Calculated elastic constant C13 and band gap for crystals that contain selenium

This table gives computed elastic constant C13 and band gap for 7 crystals that contain selenium. The calculations used optB88-vdW as implemented in SIESTA.

\begin{tabular}{lrr}
\hline
crystal & C13 (GPa) & band gap (eV) \\
\hline
Al2SeS (R3m) & 9.7 & 1.339 \\
ZrSeS (P3m1) & 11.0 & 0.600 \\
TaPtSe4 (P-3m1) & 19.9 & 0.000 \\
PtSe2 (CdI2 type) & 25.8 & 0.000 \\
ZnBeTeSe (P3m1) & 28.7 & 1.505 \\
NaNbSe2 (P6\_3/mmc) & 36.6 & 0.589 \\
ZnSe (R3m) & 42.6 & 1.323 \\
\hline
\end{tabular}

The elastic constant C13 and the band gap show no clear relation in this table.